The table below lists the maximum atomic spin moment and density of states near the Fermi level of 18 point defects in crystals that contain cobalt, as they were calculated with PBE in FLEUR MaX-R8.1. Relaxation of the crystal structures had been carried out earlier, with PBEsol.

```
crystal      crystal structure                                             defect  max. spin moment of an atom (μB)  DOS within 0.4 eV of the Fermi level (states/eV per atom)
Fe5CoNi2Pt2               Pmm2                                             20% Cu                             2.859                                                      0.848
Fe2Co3Ni3                P-4m2                                           16.7% Pd                             2.814                                                      0.842
Fe3Co4Ni5                   Pm                                             20% Au                             2.778                                                      0.816
MnFe2Co4Ni5               Pmmm                                             25% Cu                             2.763                                                      0.982
FeCo2Ni                 P4/mmm                                             25% Au                             2.664                                                      0.899
Fe3Co2Ni3                P-4m2                                           16.7% Zn                             2.652                                                      0.875
FeCo7                   P4/mmm                                           7.14% Au                             2.521                                                      1.121
FeCo2                    P-3m1                                             25% Pt                             2.490                                                      1.057
Co9Cu5                    P3m1                                           11.1% Fe                             2.291                                                      0.843
CoCuPt2                   Pmmm                                             25% Pd                             1.993                                                      0.936
Co2Pd                     Immm                                             25% Ni                             1.891                                                      1.028
Co7Ag3Rh2                 P3m1                                           14.3% Al                             1.884                                                      0.936
CoCuPt                    P3m1                                             25% Ag                             1.802                                                      0.940
Co2CuAg                  P-6m2                                             25% Au                             1.783                                                      0.874
Co5Ir3                    Fmm2  16.7% Au, −3.6% biaxial strain in the (100) plane                             1.707                                                      1.168
Al2CoNi                 P4/mmm                                             25% Pt                             0.621                                                      0.482
TaCo6W                   P-6m2                                           16.7% Pt                             0.521                                                      0.762
NbAl2Co                 P4/mmm                                             25% Hf                             0.472                                                      0.753
```

No clear relation between the density of states near the Fermi level and the maximum atomic spin moment appeared in this table. The values of the density of states near the Fermi level spanned the range between Al2CoNi with 25% Pt, with 0.482 states/eV per atom, and Co5Ir3 with 16.7% Au, with 1.168 states/eV per atom.